For this table we took 9 films with (110) faces and ran PW91 calculations in Quantum ESPRESSO to get their minimum direct gap and ionisation energy. The structures we used had already been relaxed with PBE, a different method from the one used here.

| crystal | crystal structure | film | minimum direct gap (eV) | ionisation energy (eV) |
|---|---|---|---|---|
| NbN(110) | I4_1md | 5.1 Å | 0.299 | 3.042 |
| Li5Zn7In2P7(110) | – | 14 Å, In at the surface | 0.945 | 3.917 |
| LiZnP(110) | – | 14 Å, Li at the surface | 1.317 | 4.157 |
| GeSn(110) | zinc blende | 11.0 Å, H-capped | 0.267 | 4.533 |
| SiGe(110) | zinc blende | 11.9 Å, H-capped | 1.040 | 4.570 |
| PbS(110) | rock salt | 8.5 Å | 1.468 | 4.687 |
| MgSiN2(110) | I-42d | 6.5 Å | 2.629 | 5.261 |
| Cs2PtI2Br4(110) | – | 8 Å, I at the surface | 1.034 | 5.781 |
| Cs2PtBr6(110) | – | 8 Å, Br at the surface | 1.663 | 6.411 |

For ionisation energy, the range ran from 3.042 eV for NbN(110) up to 6.411 eV for Cs2PtBr6(110). Crystals whose ionisation energy was higher usually had a minimum direct gap that was larger as well, with some exceptions. One exception was GeSn(110) against Li5Zn7In2P7(110). GeSn(110) had the higher ionisation energy (4.533 eV against 3.917 eV), yet its minimum direct gap was smaller, 0.267 eV against 0.945 eV.